### Calculated mean nearest-neighbour distance, band gap and energy above the bulk of sheets that contain bismuth

The table lists the mean nearest-neighbour distance, band gap and energy above the bulk of 8 sheets that contain bismuth, as calculated with LDA in CP2K 2026.2.

| crystal | form | mean nearest-neighbour distance (Å) | band gap (eV) | energy above the bulk (J/m²) |
|---|---|---|---|---|
| YBiSe2S | single layer | 2.75 | 1.51 | 0.278 |
| Bi2Sb2Te5Se | 2 layers | 2.95 | 0.42 | 0.300 |
| Bi2Se2S | single layer | 2.85 | 0.86 | 0.273 |
| BiSb3Te3S3 | single layer | 2.83 | 0.78 | 0.353 |
| GeBi2Te2S2 | 2 layers | 2.84 | 0.00 | 0.330 |
| BiI3 | 3 layers | 3.06 | 2.27 | 0.145 |
| NiBBiN | single layer | 1.86 | 0.00 | 0.510 |
| AlBiS3 | 3 layers | 2.41 | 0.00 | 0.323 |

The largest mean nearest-neighbour distance in the table belongs to BiI3, at 3.06 Å, and the smallest to NiBBiN, at 1.86 Å. The table shows a tendency for the mean nearest-neighbour distance to be smaller in crystals whose energy above the bulk is higher.

An exception is found in BiSb3Te3S3 and AlBiS3: although the energy above the bulk of BiSb3Te3S3 is higher (0.353 J/m² against 0.323 J/m²), its mean nearest-neighbour distance is larger than that of AlBiS3 (2.83 Å against 2.41 Å). The tendency is also not followed by GeBi2Te2S2 relative to YBiSe2S. At 0.330 J/m², the energy above the bulk of GeBi2Te2S2 is higher than that of YBiSe2S (0.278 J/m²), whereas the mean nearest-neighbour distance of GeBi2Te2S2, at 2.84 Å, is larger than that of YBiSe2S, at 2.75 Å.